For 10 zinc-doped crystals, the substitution energy, distance to the site's neighbours, density of states near the Fermi level and change in volume per atom were calculated with HSE06 in the unnamed code. The values are collected in the following table.

| crystal | crystal structure | defect | substitution energy (eV) | mean distance to neighbours (Å) | DOS within 0.4 eV of the Fermi level (states/eV per atom) | change in volume (%) |
|---|---|---|---|---|---|---|
| Ti | hcp | Zn-doped, cell of 36 atoms | -0.2 | 2.873 | 0.66 | -0.55 |
| TiAu | P4/nmm | Zn-doped, cell of 32 atoms | 0.3 | 2.963 | 0.37 | -0.45 |
| AuSn | NiAs type | Zn-doped, cell of 32 atoms | 0.3 | 2.838 | 0.29 | -0.34 |
| AlPt2 | Pnma | Zn-doped, cell of 24 atoms | 1.5 | 2.690 | 0.28 | 0.07 |
| MnAl2Si | P6_3/mmc | Zn-doped, cell of 32 atoms | 0.7 | 2.645 | 0.34 | 0.07 |
| AlCo2Si2 | P-3m1 | Zn-doped, cell of 45 atoms | 1.3 | 2.380 | 0.26 | 0.14 |
| BaMgAgGe2 | I-4m2 | Zn-doped, cell of 45 atoms | 0.6 | 2.750 | 0.24 | 0.27 |
| CuAu | P4/mmm | Zn-doped, cell of 32 atoms | -0.3 | 2.779 | 0.24 | 0.44 |
| CoPtO2 | R-3m | Zn-doped, cell of 28 atoms | 0.9 | 2.009 | 0.09 | 1.57 |
| MnB2 | P6/mmm | Zn-doped, cell of 24 atoms | 2.3 | 2.373 | 0.13 | 2.67 |

A crystal with a higher density of states near the Fermi level usually has a smaller change in volume per atom, with some exceptions. Zn-doped MnAl2Si and Zn-doped AuSn run against this tendency. Zn-doped MnAl2Si has the higher density of states near the Fermi level of the two (0.34 states/eV per atom and 0.29 states/eV per atom), while its change in volume per atom is larger (0.07 % and -0.34 %). Only neutral defects are considered, and their energies assume atoms exchanged with the pure elements.